Calculated density, formation energy and mean nearest-neighbour distance of crystals of space group Cm that contain antimony

The table below gives density, formation energy and mean nearest-neighbour distance for 8 crystals of space group Cm that contain antimony, calculated with PBE using VASP. No calculation went into the mean atomic mass. It is derived from the formula of each crystal.

```
crystal	density (g/cm³)	mean atomic mass (u)	formation energy (eV/atom)	mean nearest-neighbour distance (Å)
Bi3Sb5	7.5	154	0.00	2.9743
Ge2BiSb3Te8	6.6	124	0.00	2.9887
Sb2Te2Se	5.9	116	-0.17	2.9595
Ge2Sb2Te4Se	5.7	109	-0.09	2.8037
Ge2Sb2Te2Se2S	5.2	93	-0.12	2.6450
In3Sb3As2P4	4.8	82	0.07	2.6296
Ga2In6SbAsP6	4.8	76	-0.23	2.5167
AlGaSbAs	4.6	73	-0.27	2.5410
```

The highest density here is that of Bi3Sb5, 7.5 g/cm³, and the lowest is that of AlGaSbAs, 4.6 g/cm³. Across the table, a higher density tends to go with a higher mean atomic mass.